The following table contains calculated mean nearest-neighbour distance and formation energy for 7 crystals that contain thallium. The calculations were done with PET-OMat-S in UPET.

```
crystal,structure,mean nearest-neighbour distance (Å),formation energy (eV/atom)
MgTl2C2,P-3m1,2.38,1.255
Th3Tl5,Cmcm,3.23,-0.159
AlTlAsP,Cc,2.48,-0.186
InTlS2,I222,2.74,-0.337
Ti3TlC,Pm-3m,2.31,-0.472
Y3ZnTlP4,P-43m,2.64,-0.818
Rb2AlTlCl6,P4/mmm,2.77,-1.576
```

The formation energy and the mean nearest-neighbour distance do not appear to be related in any clear way here. The lowest formation energy in this set is that of Rb2AlTlCl6 (-1.576 eV/atom), and the highest is that of MgTl2C2 (1.255 eV/atom).